Each row of the table is one of 16 point defects in crystals that contain oxygen. The columns give maximum atomic spin moment and gap between filled and empty levels, calculated with HSE03 and the program VASP 6.6.1. The crystal structures were relaxed beforehand with PBE.

```
crystal   crystal structure                                                                  defect  max. spin moment of an atom (μB)  gap between filled and empty levels (eV)
WMoO6                  P4mm                                              Ta-doped, cell of 32 atoms                               0.1                                       0.0
ScTaO4                 Cmmm                                     Sc-on-Ta antisite, cell of 24 atoms                               0.4                                       0.1
Ta2O5                  Cmmm                                                                   20% P                               0.4                                       0.4
Mg3ZnO4              P4/mmm      N-doped, +1.6% biaxial strain in the (001) plane, cell of 32 atoms                               0.4                                       0.9
BPO4                    I-4                                        B interstitial, cell of 31 atoms                               0.4                                       2.0
NaAlO2                 R-3m  Al vacancy, +1.2% biaxial strain in the (0001) plane, cell of 27 atoms                               0.4                                       0.5
Mg5ZnO6                C2/m                                               N-doped, cell of 24 atoms                               0.5                                       0.0
ScAlO3                  R3c                                            Al vacancy, cell of 39 atoms                               0.5                                       0.9
SiO2                     C2                                               N-doped, cell of 24 atoms                               0.6                                       2.4
KSrCO3F                Amm2     Bi-doped, +2% biaxial strain in the (11-20) plane, cell of 28 atoms                               0.6                                       1.6
LiTaO3                 Cmcm                                     Ta-on-Li antisite, cell of 30 atoms                               0.6                                       0.3
AlInO3             P6_3/mmc                                            Al vacancy, cell of 29 atoms                               0.6                                       0.5
Ti2VGeO8               Cmm2                       Ge-on-Ti antisite (site 2 of 2), cell of 24 atoms                               1.0                                       2.3
MgZnO2                  R3m                                              Ni-doped, cell of 28 atoms                               1.7                                       2.6
Ti3MnO8              P6_3mc                                     Mn-on-Ti antisite, cell of 24 atoms                               3.1                                       2.8
Mn3O4              I4_1/amd                                              Cd-doped, cell of 28 atoms                               4.5                                       1.8
```

The gap between filled and empty levels and the maximum atomic spin moment go roughly hand in hand here. A larger gap between filled and empty levels generally comes with a larger maximum atomic spin moment. An exception to the trend: the B interstitial in BPO4 has a larger gap between filled and empty levels than the Ta-on-Li antisite in LiTaO3 (2.0 eV against 0.3 eV), but a smaller maximum atomic spin moment (0.4 μB against 0.6 μB). We find the same kind of exception for Ta2O5 with 20% P and N-doped Mg5ZnO6. Here Ta2O5 with 20% P has the larger gap between filled and empty levels, 0.4 eV compared with 0.0 eV. Its maximum atomic spin moment should then follow the tendency. Instead, the maximum atomic spin moment of Ta2O5 with 20% P is smaller, at 0.4 μB compared with 0.5 μB for N-doped Mg5ZnO6.